Calculations with PBE in the unnamed plane-wave code give the volume per atom and density of the 15 crystals of space group P3m1 listed in the table below. Unlike the other columns, the mean atomic mass is not calculated but follows from the formula alone.

| crystal | volume per atom (Å³) | mean atomic mass (u) | density (g/cm³) |
|---|---|---|---|
| Si4BN3 | 13.5 | 20.6 | 2.545 |
| Al3N | 14.3 | 23.7 | 2.759 |
| AlSi2N | 15.4 | 24.3 | 2.613 |
| ZrAl2N3 | 12.3 | 31.2 | 4.207 |
| Al2GaP3 | 20.9 | 36.1 | 2.871 |
| HfAl2N3 | 12.1 | 45.7 | 6.270 |
| LaBe2 | 20.3 | 52.3 | 4.275 |
| Ga2SeS3 | 21.3 | 52.4 | 4.091 |
| MgZn3Se3S | 23.5 | 61.2 | 4.325 |
| Cd3HgS4 | 26.3 | 83.3 | 5.266 |
| Cd7S | 24.7 | 102.4 | 6.871 |
| Ge2SnTe3 | 29.8 | 107.8 | 6.017 |
| GaSb3 | 31.0 | 108.8 | 5.823 |
| WCl | 21.7 | 109.6 | 8.395 |
| CdHg2Se3 | 30.4 | 125.1 | 6.841 |

The highest density in the table belongs to WCl (8.395 g/cm³), the lowest to Si4BN3 (2.545 g/cm³). The density tends to follow the mean atomic mass. Crystals whose mean atomic mass is higher mostly show a higher density, though not in every case. One departure from the rule is found in MgZn3Se3S, whose mean atomic mass of 61.2 u is higher than the 45.7 u of HfAl2N3, while its density of 4.325 g/cm³ is lower than the 6.270 g/cm³ of HfAl2N3. One might expect MgZn3Se3S, with its heavier atoms, to be the denser crystal. It is the less dense one because its volume per atom is 23.5 Å³, against 12.1 Å³ for HfAl2N3, and density is mean atomic mass divided by this volume. The comparison of GaSb3 with Cd7S likewise runs against the trend. The mean atomic mass of GaSb3 is higher (108.8 u versus 102.4 u), but its density of 5.823 g/cm³ is lower than the 6.871 g/cm³ of Cd7S. The lower density of GaSb3 compared with Cd7S comes from the space its atoms occupy. The volume per atom is 31.0 Å³ for GaSb3 and 24.7 Å³ for Cd7S, and this outweighs the heavier atoms of GaSb3, since density is mean atomic mass over volume per atom. It is useful to split the table. The 3 crystals that contain cadmium average 6.326 g/cm³ in density, while the others average 4.516 g/cm³. Ge2SnTe3 and WCl have nearly the same mean atomic mass, 107.8 u and 109.6 u, but clearly different density: 6.017 g/cm³ for Ge2SnTe3 and 8.395 g/cm³ for WCl.